## Ionisation energy, band gap and electron affinity of films with (11-20) faces

We calculated the ionisation energy, band gap and electron affinity of 8 films with (11-20) faces at the LDA level with CP2K 2026.2. The values are listed in the table below. All calculations used structures that had been relaxed beforehand with PBEsol.

<table>
<tr><th>crystal</th><th>crystal structure</th><th>film</th><th>ionisation energy (eV)</th><th>band gap (eV)</th><th>electron affinity (eV)</th></tr>
<tr><td>AlN(11-20)</td><td>wurtzite</td><td>7.8 Å</td><td>5.898</td><td>2.830</td><td>3.07</td></tr>
<tr><td>MgZnSe2(11-20)</td><td>R3m</td><td>8.2 Å</td><td>6.044</td><td>2.150</td><td>3.89</td></tr>
<tr><td>Al3InN4(11-20)</td><td>P3m1</td><td>6.4 Å</td><td>5.757</td><td>1.526</td><td>4.23</td></tr>
<tr><td>MgZn3O4(11-20)</td><td>R3m</td><td>8.1 Å</td><td>6.071</td><td>1.517</td><td>4.55</td></tr>
<tr><td>In5SbAs4(11-20)</td><td>R3m</td><td>8.7 Å</td><td>4.924</td><td>0.749</td><td>4.18</td></tr>
<tr><td>CuH(11-20)</td><td>wurtzite</td><td>7.1 Å</td><td>4.860</td><td>0.734</td><td>4.13</td></tr>
<tr><td>ZrSiC2(11-20)</td><td>R3m</td><td>6.6 Å</td><td>3.889</td><td>0.694</td><td>3.20</td></tr>
<tr><td>Al4AsP3(11-20)</td><td>R3m</td><td>5.9 Å</td><td>5.583</td><td>0.261</td><td>5.32</td></tr>
</table>

- The band gap ranges from 0.261 eV for Al4AsP3(11-20) to 2.830 eV for AlN(11-20).
- Crystals with a larger band gap generally also have a higher ionisation energy, although the trend is not without exceptions.
- AlN(11-20) and MgZn3O4(11-20) provide a counterexample. The band gap of AlN(11-20) is larger (2.830 eV against 1.517 eV), but the ionisation energy of AlN(11-20) is lower (5.898 eV against 6.071 eV).